# Computed volume per atom, formation energy and minimum direct gap, crystals that contain carbon

Calculated values of volume per atom, formation energy and minimum direct gap follow for 8 crystals that contain carbon. Method: PBEsol. Program: ABINIT. Mean atomic mass is taken from the formula rather than calculated.

| crystal | volume per atom (Å³) | formation energy (eV/atom) | mean atomic mass (u) | minimum direct gap (eV) |
|---|---|---|---|---|
| CaZnC2O6 (R-3) | 10.6 | -1.92 | 22.55 | 5.03 |
| Sc3C2Cl (P-3m1) | 14.6 | -1.06 | 32.39 | 0.38 |
| SiC (wurtzite) | 10.3 | -0.27 | 20.05 | 3.87 |
| HfSi3C4 (P3m1) | 11.6 | -0.12 | 38.85 | 0.91 |
| Si4SnC5 (Imm2) | 11.3 | -0.01 | 29.11 | 0.92 |
| SiGe2C3 (P3m1) | 11.4 | 0.16 | 34.90 | 3.18 |
| B4C3 (R-3m) | 6.3 | 0.23 | 11.32 | 2.20 |
| Si3SnC2 (P321) | 14.5 | 0.28 | 37.83 | 1.19 |

Of the crystals listed, Sc3C2Cl has the largest volume per atom (14.6 Å³). The smallest belongs to B4C3 (6.3 Å³). On the whole, the volume per atom is larger where the mean atomic mass is higher. One exception: HfSi3C4 has a higher mean atomic mass than Sc3C2Cl, 38.85 u against 32.39 u, but a smaller volume per atom, 11.6 Å³ against 14.6 Å³.